Point defects in crystals that contain iridium: change in volume per atom and distance to the site's neighbours

Here are 6 point defects in crystals that contain iridium. For each I give the change in volume per atom and distance to the site's neighbours as I calculated them at the PET-MAD-S 1.6 level with UPET 0.3.1.

| crystal | crystal structure | defect | change in volume (%) | mean distance to neighbours (Å) |
|---|---|---|---|---|
| Ir3Si | I4/mcm | 12.5% Ge | 0.47 | 2.562 |
| IrRu3 | P3m1 | 16.7% Pt | 0.29 | 2.733 |
| Ir3W | P6_3/mmc | Pt-doped, cell of 24 atoms | 0.22 | 2.754 |
| Ir5Sn7 | I4mm | Al-doped, cell of 36 atoms | -0.82 | 2.943 |
| AgIrSi2 | Pmn2_1 | 12.5% Co | -1.02 | 2.619 |
| BaGa6Ir | P4/mmm | La-doped, cell of 32 atoms | -1.83 | 3.404 |

Where the distance to the site's neighbours is larger, the change in volume per atom is mostly smaller. Compare Pt-doped Ir3W with AgIrSi2 with 12.5% Co. The distance to the site's neighbours of Pt-doped Ir3W is 2.754 Å, that of AgIrSi2 with 12.5% Co 2.619 Å, but the change in volume per atom of Pt-doped Ir3W, 0.22 %, is larger than that of AgIrSi2 with 12.5% Co, -1.02 %. The change in volume per atom ranges from -1.83 % for La-doped BaGa6Ir up to 0.47 % for Ir3Si with 12.5% Ge.